Films that contain rhodium: density of states near the Fermi level and work function

The table lists the density of states near the Fermi level and work function of 7 films that contain rhodium. All values were calculated with LDA in SIESTA.

| crystal | crystal structure | film | DOS within 0.2 eV of the Fermi level (states/eV per atom) | work function (eV) |
|---|---|---|---|---|
| Fe2RhRu(110) | – | 8 Å, Rh at the surface | 1.490 | 4.9 |
| RhRu2(10-11) | CdI2 type | 11.0 Å | 1.230 | 4.7 |
| Cu3Rh(110) | – | 10 Å, Rh at the surface | 0.890 | 5.0 |
| Ti2RhRu(110) | – | 9 Å, Rh at the surface | 0.637 | 4.4 |
| BaRh2As2(101) | I4/mmm | 11.5 Å | 0.515 | 4.1 |
| Al7Pt2Rh2(001) | – | 9 Å, Pt at the surface | 0.450 | 4.7 |
| Li4RhH4(001) | I4/m | 8.1 Å | 0.178 | 3.0 |

Crystals with a higher density of states near the Fermi level mostly have a larger work function as well. The trend fails for Ti2RhRu(110) and Al7Pt2Rh2(001). Their density of states near the Fermi level values are 0.637 states/eV per atom and 0.450 states/eV per atom. Their work function values are 4.4 eV and 4.7 eV. The work function of Ti2RhRu(110) is smaller, although its density of states near the Fermi level is higher. Fe2RhRu(110) has the highest density of states near the Fermi level in the table, 1.490 states/eV per atom. The lowest density of states near the Fermi level belongs to Li4RhH4(001), with 0.178 states/eV per atom.